Calculated with r2SCAN+rVV10 in VASP, the minimum direct gap and formation energy of 17 crystals that contain aluminium are collected in the table below.

```
crystal            structure  minimum direct gap (eV)  formation energy (eV/atom)
InAlSb2                P-4m2                    0.990                     -0.2049
AlB5P3N3                Amm2                    0.825                     -0.2029
Al3SbAs2                P3m1                    1.182                     -0.4390
AlSiS                   R-3m                    1.879                     -0.7100
ScAlO3      cubic perovskite                    2.688                     -3.2846
LaAlO3                  P3m1                    3.335                     -3.0843
Al2SbAs                  R3m                    0.887                     -0.3702
Al2GaAs3                Imm2                    2.007                     -0.5462
ScAlGaN3                P3m1                    2.430                     -1.3168
Al4GaInN6               P3m1                    1.834                     -1.2412
AlB3N4                 P-6m2                    2.999                     -0.7614
Al4AsP3                 Amm2                    1.720                     -0.6939
AlBN2                   Aem2                    3.870                     -1.1912
AlBN2                   Pmm2                    3.317                     -1.0233
YScAlN3                 P3m1                    1.910                     -1.8038
LiAlI4                 P-4m2                    0.395                     -0.9418
AlGaIn2Sb4             P-42m                    0.479                     -0.1913
```

Crystals with a larger minimum direct gap mostly have a lower formation energy. Compare Al3SbAs2 with LiAlI4: the minimum direct gap is 1.182 eV against 0.395 eV, while the formation energy is -0.4390 eV/atom against -0.9418 eV/atom, so Al3SbAs2 has the higher formation energy despite the larger minimum direct gap. LaAlO3 and AlBN2 (Pmm2) match closely in minimum direct gap (3.335 eV, 3.317 eV) yet not in formation energy (-3.0843 eV/atom, -1.0233 eV/atom).